The volume per atom and minimum optical phonon frequency of crystals that contain carbon

The table covers 11 crystals that contain carbon. Its columns give the volume per atom and minimum optical phonon frequency. Every value comes from a calculation with PBE in Quantum ESPRESSO.

| crystal | structure | volume per atom (Å³) | min. optical phonon at Γ (cm⁻¹) |
|---|---|---|---|
| Si2CO6 | C222 | 11.8 | -146 |
| CO2 | P4_32_12 | 7.8 | 152 |
| Si5GeC4 | I-4 | 12.2 | 219 |
| Li2Be2TeC | P4mm | 13.1 | 71 |
| MoC | WC type | 10.4 | 521 |
| BaCd2SeC | P3m1 | 24.4 | 68 |
| CaCO3 | Ama2 | 12.8 | 94 |
| K2PtC2 | P-3m1 | 24.5 | 52 |
| MoSiC2 | R3m | 11.7 | 140 |
| ZrSiC2 | R3m | 13.4 | 136 |
| BC2N | P222_1 | 5.9 | 690 |

The minimum optical phonon frequency ranges from -146 cm⁻¹ for Si2CO6 to 690 cm⁻¹ for BC2N. Where the minimum optical phonon frequency is higher, the volume per atom is mostly smaller. Check ZrSiC2 and Si2CO6 for yourself. ZrSiC2 has the higher minimum optical phonon frequency (136 cm⁻¹, against -146 cm⁻¹ for Si2CO6), yet its volume per atom (13.4 Å³) is larger than that of Si2CO6 (11.8 Å³). Averaged over the 3 crystals that contain oxygen, the minimum optical phonon frequency is 33 cm⁻¹. Averaged over the others, it is 237 cm⁻¹.

Read negative phonon frequencies in the table as imaginary. Where they occur, the structure is not stable in this form.